Films with (11-20) faces, with computed electron affinity, ionisation energy and minimum direct gap

The following values of electron affinity, ionisation energy and minimum direct gap were computed for 9 films with (11-20) faces. All calculations were performed with revTPSS in VASP 6.6.1. The geometries were taken from an earlier relaxation carried out with PBE.

| crystal | crystal structure | film | electron affinity (eV) | ionisation energy (eV) | minimum direct gap (eV) |
|---|---|---|---|---|---|
| Mg4CdS5(11-20) | R3m | 4.1 Å | 3.203 | 6.597 | 3.39 |
| BaSrF4(11-20) | R-3m | 8.6 Å | 0.718 | 6.451 | 5.73 |
| Mg2SeS(11-20) | P3m1 | 10.4 Å | 3.077 | 6.384 | 3.31 |
| Al4SbAs2P(11-20) | R3m | 4.1 Å | 3.677 | 5.654 | 2.04 |
| MgScGaO4(11-20) | R3m | 5.0 Å | 2.499 | 5.627 | 3.17 |
| ZnHg4Se5(11-20) | R3m | 8.7 Å | 4.654 | 5.499 | 0.85 |
| InN(11-20) | wurtzite | 9.0 Å | 4.895 | 5.270 | 0.44 |
| CdPbTeSe(11-20) | R3m | 8.7 Å | 3.383 | 5.165 | 1.93 |
| NaBiS2(11-20) | R-3m | 8.1 Å | 2.847 | 4.866 | 2.17 |

On the whole, a larger minimum direct gap is accompanied by a higher ionisation energy, though some exceptions occur. If NaBiS2(11-20) is compared with ZnHg4Se5(11-20), the tendency is seen to be reversed. The minimum direct gap of NaBiS2(11-20) (2.17 eV) is larger than that of ZnHg4Se5(11-20) (0.85 eV), whereas its ionisation energy (4.866 eV) is lower than that of ZnHg4Se5(11-20) (5.499 eV).